# Calculated shear modulus, elastic constant C44, elastic constant C12 and Poisson's ratio for crystals of two elements

Below are the shear modulus, elastic constant C44, elastic constant C12 and Poisson's ratio for 8 crystals of two elements, calculated with PBE+SOC as implemented in SIESTA.

<table>
<tr><th>crystal</th><th>structure</th><th>shear modulus (GPa)</th><th>C44 (GPa)</th><th>C12 (GPa)</th><th>Poisson's ratio</th></tr>
<tr><td>BaSe</td><td>rock salt</td><td>22</td><td>16</td><td>13.84</td><td>0.25</td></tr>
<tr><td>MgTe</td><td>zinc blende</td><td>13</td><td>18</td><td>29.58</td><td>0.33</td></tr>
<tr><td>BaS</td><td>rock salt</td><td>25</td><td>19</td><td>17.26</td><td>0.26</td></tr>
<tr><td>MgS</td><td>zinc blende</td><td>19</td><td>28</td><td>45.80</td><td>0.34</td></tr>
<tr><td>BaO</td><td>rock salt</td><td>40</td><td>38</td><td>43.10</td><td>0.26</td></tr>
<tr><td>InN</td><td>wurtzite</td><td>47</td><td>42</td><td>84.07</td><td>0.31</td></tr>
<tr><td>HfN</td><td>rock salt</td><td>142</td><td>104</td><td>101.97</td><td>0.26</td></tr>
<tr><td>ZrN</td><td>rock salt</td><td>146</td><td>117</td><td>104.82</td><td>0.25</td></tr>
</table>

Crystals with a higher elastic constant C12 tend to have a higher elastic constant C44 as well, though the trend is not strict. One pair that goes against the trend is MgTe and BaS. The elastic constant C12 is 29.58 GPa for MgTe and 17.26 GPa for BaS, while the elastic constant C44 is 18 GPa and 19 GPa, so the elastic constant C44 of MgTe is lower despite its higher elastic constant C12. Taking only the 3 crystals that contain nitrogen, the average elastic constant C12 is 96.95 GPa, compared with 29.92 GPa for those that do not. Looking at the elastic constant C12, the extremes are ZrN at 104.82 GPa and BaSe at 13.84 GPa. Along BaO 43.10 GPa, BaS 17.26 GPa, BaSe 13.84 GPa, where a single element is replaced by the next one down its group, the elastic constant C12 drops steadily.